Crystals of space group Pmmn: band gaps

Below are 6 crystals of space group Pmmn with their band gaps, calculated with HSE06@PBE using GPAW. The crystal structures were relaxed beforehand with LDA. The mean atomic mass comes straight from the formula, not from the calculations.

```
crystal  band gap (eV)  mean atomic mass (u)
K2PtSeS           2.10                 76.86
ZrHfS4            1.67                 66.33
Ta2O5             4.07                 63.13
ZrHfO4            6.26                 55.62
ZrGeO4            2.79                 37.98
KNO3              5.18                 20.22
```

By band gap, ZrHfO4 comes out on top with 6.26 eV and ZrHfS4 at the bottom with 1.67 eV. Ordering the crystals by rising mean atomic mass puts them roughly in order of falling band gap. K2PtSeS and ZrHfS4 are an exception. K2PtSeS has a higher mean atomic mass than ZrHfS4 (76.86 u and 66.33 u), but a larger band gap (2.10 eV and 1.67 eV).